Calculated mean nearest-neighbour distance, layer spacing and band gap for sheets that contain gallium

We use the unnamed code with r2SCAN+D3(BJ)-ATM to calculate the mean nearest-neighbour distance, layer spacing and band gap of 8 sheets that contain gallium. The table shows the results.

| crystal | form | mean nearest-neighbour distance (Å) | layer spacing (Å) | band gap (eV) |
|---|---|---|---|---|
| GaInTe2 | 3 layers | 2.6847 | 8.7985 | 0.928 |
| Al2GaInTeSe3 | 4 layers | 2.4910 | 8.4391 | 1.231 |
| Ga2TeSe | 2 layers | 2.4975 | 8.3201 | 1.373 |
| GaTeCl | 2 layers | 2.3297 | 7.2952 | 2.637 |
| GaS | 4 layers | 2.3275 | 7.8109 | 2.109 |
| GaSe | 3 layers | 2.4449 | 8.0999 | 1.858 |
| Li3AlGa2S6 | 2 layers | 2.3183 | 5.1585 | 2.824 |
| GaInTeS | turned 180°, S over Te | 2.5871 | 9.0817 | 1.372 |

Most crystals follow one pattern here: the larger the layer spacing, the larger the mean nearest-neighbour distance. The trend breaks for Al2GaInTeSe3 and Ga2TeSe. Although the layer spacing of Al2GaInTeSe3 is larger (8.4391 Å, compared with 8.3201 Å for Ga2TeSe), the mean nearest-neighbour distance of Al2GaInTeSe3 is smaller (2.4910 Å, compared with 2.4975 Å).